We calculated the minimum direct gaps of 9 crystals of two elements with TPSS as implemented in Quantum ESPRESSO 7.5, and the values are collected in the table. Prior to these calculations, the structures were relaxed with PBE+D3(BJ). The values of mean atomic mass were taken from the formulas and were not part of the computed results.

```
crystal	structure	mean atomic mass (u)	minimum direct gap (eV)
ZrI4	P2/c	119.76	1.9
CuI	P3m1	95.22	1.7
WS2	R3m	82.65	1.9
ZrBr4	P2/c	82.17	2.9
BaCl2	fluorite	69.41	6.1
BaCl2	Pnma	69.41	5.3
CdCl2	P-4m2	61.10	3.2
CdCl2	R-3m	61.10	3.9
ZrCl4	P2/c	46.60	3.8
```

The largest minimum direct gap in the set belonged to BaCl2 (fluorite), at 6.1 eV, while CuI had the smallest minimum direct gap, at 1.7 eV. A tendency was seen for the minimum direct gap to be smaller in crystals with a higher mean atomic mass. The trend was broken by BaCl2 (fluorite) and ZrCl4: although the mean atomic mass was higher for BaCl2 (fluorite) (69.41 u) than for ZrCl4 (46.60 u), the minimum direct gap of BaCl2 (fluorite) was larger, at 6.1 eV against 3.8 eV. Moving down the group gave a continuous decrease in the minimum direct gap (ZrCl4 3.8 eV, ZrBr4 2.9 eV, ZrI4 1.9 eV). A mean minimum direct gap of 4.5 eV was found for the 5 crystals that contain chlorine, against 2.1 eV for the others.